# Calculated densities of states near the Fermi level for crystals that contain phosphorus

For 6 crystals that contain phosphorus, the densities of states near the Fermi level given here come from PBE calculations run in Quantum ESPRESSO. All crystal structures are those relaxed with PBEsol before the present runs. Unlike the other columns, the mean atomic mass follows directly from the formula.

| crystal | mean atomic mass (u) | DOS within 0.2 eV of the Fermi level (states/eV per atom) |
|---|---|---|
| TiP (P6_3/mmc) | 39.4 | 0.359 |
| NbP (NiAs type) | 61.9 | 0.405 |
| In2PN (P3m1) | 68.7 | 0.122 |
| BaFe2AsP (I4mm) | 71.0 | 0.557 |
| Cu2BiPS2 (I4/mmm) | 71.9 | 0.759 |
| TaWMoP3 (Amm2) | 92.3 | 0.418 |

Where the mean atomic mass is higher, the density of states near the Fermi level is mostly higher too. In2PN and TiP go against this tendency: In2PN has the higher mean atomic mass (68.7 u against 39.4 u), yet its density of states near the Fermi level is lower (0.122 states/eV per atom against 0.359 states/eV per atom). The density of states near the Fermi level ranges from 0.122 states/eV per atom for In2PN to 0.759 states/eV per atom for Cu2BiPS2.